### Calculated maximum atomic spin moment and maximum gap near the Fermi level of point defects in crystals that contain silicon

Table below has 6 point defects in crystals that contain silicon. Columns: maximum atomic spin moment and maximum gap near the Fermi level. All values calculated with vdW-DF-cx in SIESTA 5.4.2. Relaxation was done separately, with PBE.

| crystal | crystal structure | defect | max. spin moment of an atom (μB) | max. gap near the Fermi level (eV) |
|---|---|---|---|---|
| HfTiSi2O8 | I-4m2 | P-doped, cell of 36 atoms | 0.658 | 0.94 |
| Si3Ge3N8 | P-6 | C-doped, cell of 28 atoms | 0.693 | 1.57 |
| SiGe5N8 | Pm | Ge vacancy (site 4 of 5), cell of 41 atoms | 0.829 | 1.71 |
| Si2GeN4 | I-42d | 25% In | 0.197 | 1.79 |
| Hf2SiGeO8 | I-4 | Hf vacancy (site 1 of 2), cell of 23 atoms | 0.744 | 3.53 |
| HfSi3O8 | P2 | Si vacancy (site 3 of 3), cell of 23 atoms | 0.521 | 4.33 |

Maximum atomic spin moment and maximum gap near the Fermi level do not follow each other here in any clear way. The 3 crystals that contain oxygen average 2.93 eV in maximum gap near the Fermi level. The others average 1.69 eV.